Table of mean nearest-neighbour distance and band gap, sheets that contain sulfur

All values below are calculated results, not measurements: mean nearest-neighbour distance and band gap of 10 sheets that contain sulfur, obtained with r2SCAN using VASP 6.6.1.

| crystal | mean nearest-neighbour distance (Å) | band gap (eV) |
|---|---|---|
| HfSn3Te2S6 | 2.60 | 0.000 |
| Ti2SnTeSe3S2 | 2.53 | 0.000 |
| PtTeS | 2.53 | 1.066 |
| Sc2GeS4 | 2.50 | 0.527 |
| ZrHf2TiS8 | 2.49 | 1.144 |
| Pt3SnSe6S2 | 2.48 | 1.236 |
| W2MoTeSe2S3 | 2.47 | 1.604 |
| Pt3TeSe3S2 | 2.46 | 1.129 |
| ReWSeS3 | 2.41 | 0.000 |
| ReWMo2S8 | 2.39 | 0.000 |

The mean nearest-neighbour distance of HfSn3Te2S6 is the largest in the set (2.60 Å), and that of ReWMo2S8 is the smallest (2.39 Å). Sorted by mean nearest-neighbour distance, the band gap values are scattered without a clear pattern.